Table: density, formation energy and volume per atom of crystals of four elements

For 8 crystals of four elements, the table lists density, formation energy and volume per atom. These are calculated values, obtained with PBEsol in GPAW 26.7.0. The mean atomic masses come straight from the chemical formulae rather than from the calculations.

| crystal | structure | density (g/cm³) | formation energy (eV/atom) | mean atomic mass (u) | volume per atom (Å³) |
|---|---|---|---|---|---|
| Zr4SeC2S | P-6m2 | 6.7 | −1.4269 | 62.49 | 15.4 |
| Ta2NiPtSi2 | P2_1/m | 13.2 | −0.7596 | 111.97 | 14.1 |
| LiAlCuAu | F-43m | 8.8 | −0.3204 | 73.61 | 13.8 |
| NaLaHf2O6 | P4/mmm | 7.5 | −3.2520 | 61.49 | 13.6 |
| CoNi2RuGe4 | Pm | 8.8 | −0.3353 | 70.99 | 13.4 |
| Ni6Pd2Si7Ge | Pm | 6.8 | −0.5440 | 52.14 | 12.7 |
| MgTiCo6C2 | P4/mmm | 7.2 | −0.2210 | 44.98 | 10.4 |
| TiZn2GeO6 | R3 | 5.8 | −2.0133 | 34.73 | 9.9 |

Broadly, the higher the mean atomic mass, the larger the volume per atom, though the rule is not strict. LiAlCuAu has a higher mean atomic mass than Zr4SeC2S (73.61 u against 62.49 u), but its volume per atom, 13.8 Å³, is smaller than that of Zr4SeC2S, 15.4 Å³. The volume per atom is largest for Zr4SeC2S, at 15.4 Å³, and smallest for TiZn2GeO6, at 9.9 Å³.